Net spin moment per atom and density across crystals of two elements

We calculate the net spin moment per atom and density of 12 crystals of two elements with PBEsol, running Quantum ESPRESSO 7.5, and collect the results in this table. The formula alone fixes the mean atomic mass, so this column is not a calculated result.

```
crystal     structure  net moment per atom (μB)  density (g/cm³)  mean atomic mass (u)
FeTe        NiAs type                      0.89            8.551                  91.7
NiAg             Cmmm                      0.13           10.085                  83.3
Ni5Pt            C2/m                      0.60           11.949                  81.4
Cu2Ru    antifluorite                      0.58            8.453                  76.1
GaFe3      Cu3Au type                      1.74            8.422                  59.3
MnNi           P4/mmm                      0.00            8.600                  56.8
MnP              Pnma                      0.62            6.447                  43.0
CrCl2            Pnn2                      0.00            3.164                  41.0
Co4B3            C2/c                      0.16            7.922                  38.3
Ni3O4           Fd-3m                      0.00            6.189                  34.3
V2O3             Ia-3                      0.80            4.974                  30.0
CoH         rock salt                      0.60            8.197                  30.0
```

In these data, the mean atomic mass does not follow the net spin moment per atom in any clear way. For the 4 crystals that contain nickel, the net spin moment per atom averages 0.18 μB, compared with 0.67 μB for the rest.